Crystals of space group P-6: density, mean nearest-neighbour distance and density of states near the Fermi level

For this exercise I calculated the density, mean nearest-neighbour distance and density of states near the Fermi level of 10 crystals of space group P-6 with PBE, running CP2K, and collected the results in the table below. The mean atomic mass in the table is not a result of the calculations. It follows from the formula alone.

| crystal | density (g/cm³) | mean nearest-neighbour distance (Å) | DOS within 0.2 eV of the Fermi level (states/eV per atom) | mean atomic mass (u) |
|---|---|---|---|---|
| Ta2NbC3 | 11.135 | 2.1631 | 0.683 | 82 |
| Ta2NbP3 | 8.415 | 2.4357 | 0.402 | 91 |
| TaVMoP3 | 7.966 | 2.4403 | 0.496 | 70 |
| Ta3Co3SiGe2 | 11.829 | 2.4458 | 0.770 | 99 |
| TaReMoP3 | 10.400 | 2.4636 | 0.363 | 93 |
| TaWMoP3 | 10.214 | 2.4791 | 0.332 | 92 |
| TaNbMoP3 | 8.266 | 2.5040 | 0.440 | 77 |
| TiPt6Si2 | 15.361 | 2.5174 | 0.234 | 142 |
| MgHgPbSe3 | 6.641 | 2.8517 | 0.590 | 112 |
| CdHgPbSe3 | 7.317 | 2.8932 | 0.634 | 126 |

Crystals with a larger mean nearest-neighbour distance mostly have a higher mean atomic mass as well. Not every pair fits. The mean atomic mass of TaNbMoP3 is lower than that of Ta3Co3SiGe2 (77 u against 99 u), although the mean nearest-neighbour distance of TaNbMoP3 is larger (2.5040 Å against 2.4458 Å). The mean nearest-neighbour distance of TaVMoP3 (2.4403 Å) is close to that of Ta3Co3SiGe2 (2.4458 Å). Their mean atomic masses, 70 u and 99 u, differ clearly.